This table reports the c-axis product of resistivity and mean free path and elastic constant C11 of 9 crystals that contain titanium, calculated with PBE using VASP.

| crystal | structure | c-axis product of resistivity and mean free path (×10⁻¹⁶ Ω m²) | C11 (GPa) |
|---|---|---|---|
| TiVC2 | P4/mmm | 8.20 | 534.06 |
| HfTi2N3 | P-3m1 | 9.09 | 476.45 |
| Hf2TiC3 | I4/mmm | 28.70 | 472.62 |
| HfTiC2 | P4/mmm | 24.32 | 469.53 |
| TiCrCN | P4/mmm | 5.66 | 468.53 |
| ZrTiN2 | P4/mmm | 6.40 | 462.48 |
| TiMo2 | I4/mmm | 14.68 | 380.41 |
| TiNbB2 | P4/mmm | 9.15 | 359.26 |
| TiAl | P4/mmm | 10.50 | 197.49 |

Within this set, the elastic constant C11 does not follow the c-axis product of resistivity and mean free path in any obvious way. Of all entries, TiAl has the lowest elastic constant C11 at 197.49 GPa, whereas TiVC2 reaches 534.06 GPa, the highest elastic constant C11 listed. The 4 crystals that contain carbon have a mean elastic constant C11 of 486.18 GPa, compared with 375.22 GPa for the rest.